### Crystals of space group C2/m compared by net spin moment per atom and band gap on the k-point mesh

For 6 crystals of space group C2/m, the following table gives the net spin moment per atom and band gap on the k-point mesh as calculated with r2SCAN in VASP. All calculations start from crystal structures relaxed with PBE+U. Zero stands for any gap under 0.1 eV. The mean atomic mass is fixed by the formula, so it is not a calculated result like the rest.

| crystal | net moment per atom (μB) | mean atomic mass (u) | gap on the k-point mesh (eV) |
|---|---|---|---|
| Na2FeS2O6 | 0.000 | 23.8 | 1.2 |
| K2Nb4Ni2O13 | 0.191 | 36.9 | 1.9 |
| V2FeCu3O6 | 0.000 | 37.0 | 0.0 |
| V3GaAg2O8 | 0.286 | 40.4 | 0.1 |
| Sr2MnSeO6 | 0.000 | 40.5 | 0.2 |
| CrFe3Ag4O8 | 0.125 | 48.7 | 0.4 |

The mean net spin moment per atom is 0.042 μB among the 3 crystals that contain iron, compared with 0.159 μB among the rest. In this table, the net spin moment per atom and the mean atomic mass show no clear relation to each other. Not all of these crystals are known to be makeable. Calculations like these cannot show that, and some of the crystals exist only on paper.